# Calculated change in volume per atom and distance to the site's neighbours of point defects in crystals that contain magnesium

Calculations with MACE-MPA-0, run in MACE, provide the change in volume per atom and distance to the site's neighbours of the 8 point defects in crystals that contain magnesium listed below.

| crystal | crystal structure | defect | change in volume (%) | mean distance to neighbours (Å) |
|---|---|---|---|---|
| MgZnSe2 | P6_3mc | 12.5% Sb | 1.513 | 2.846 |
| MgF2 | rutile | 3.12% O | 0.960 | 2.022 |
| MgSe | zinc blende | As-doped, cell of 32 atoms | 1.480 | 2.533 |
| Mg2BiAsO6 | Cmcm | Cl-doped, cell of 40 atoms | 1.928 | 2.628 |
| MgZnSeS | Pmm2 | Cu-doped, cell of 32 atoms | 0.192 | 2.414 |
| MgTiO3 | R-3 | 25% Nb | 1.684 | 2.046 |
| MgHgSe2 | P6_3mc | Sb-doped, cell of 32 atoms | 1.816 | 2.751 |
| MgZnO2 | R-3m | Al-doped, cell of 28 atoms | -0.226 | 2.002 |

The extremes of the change in volume per atom in this set are Cl-doped Mg2BiAsO6, at 1.928 %, and Al-doped MgZnO2, at -0.226 %, the former being the largest and the latter the smallest. As a rule, those crystals whose distance to the site's neighbours is larger also have a change in volume per atom that is larger. Not every crystal fits. MgZnSe2 with 12.5% Sb has a larger distance to the site's neighbours than Cl-doped Mg2BiAsO6 (2.846 Å against 2.628 Å), but a smaller change in volume per atom (1.513 % against 1.928 %). The same irregularity appears in the comparison of As-doped MgSe with MgTiO3 with 25% Nb, where As-doped MgSe combines the larger distance to the site's neighbours (2.533 Å, against 2.046 Å) with a change in volume per atom that is smaller (1.480 %, against 1.684 %). MgF2 with 3.12% O and Al-doped MgZnO2 have nearly the same distance to the site's neighbours, 2.022 Å and 2.002 Å, yet their changes in volume per atom differ clearly, at 0.960 % and -0.226 %. Those 3 crystals in the table that contain zinc average 0.493 % in change in volume per atom, while the others average 1.574 %.